Calculated lattice parameter a and band gap for crystals of space group Fd-3m that contain nitrogen

Each of the 8 crystals of space group Fd-3m that contain nitrogen in the table was calculated with PBE in Quantum ESPRESSO 7.5, and the columns give the lattice parameter a and band gap that came out. Measured band gaps are usually larger than those obtained with PBE.

| crystal | a (Å) | band gap (eV) |
|---|---|---|
| Si3N4 | 7.79 | 3.37 |
| Ge3N4 | 8.31 | 1.90 |
| Zr3N4 | 9.16 | 0.61 |
| WN2 | 8.56 | 0.74 |
| Sn3N4 | 9.14 | 0.24 |
| Zr2CN | 9.31 | 0.00 |
| CsW2N6 | 10.74 | 0.00 |
| Hf3N4 | 9.10 | 1.01 |

Along the series Si3N4 3.37 eV, Ge3N4 1.90 eV, Sn3N4 0.24 eV, only one element changes, moving down a group of the periodic table, and the band gap falls at each step. Most crystals with a larger band gap show a smaller lattice parameter a, but this holds as a tendency rather than a rule. Compare Zr3N4 with Sn3N4. Although Zr3N4 has a larger band gap (0.61 eV versus 0.24 eV), its lattice parameter a is larger (9.16 Å versus 9.14 Å).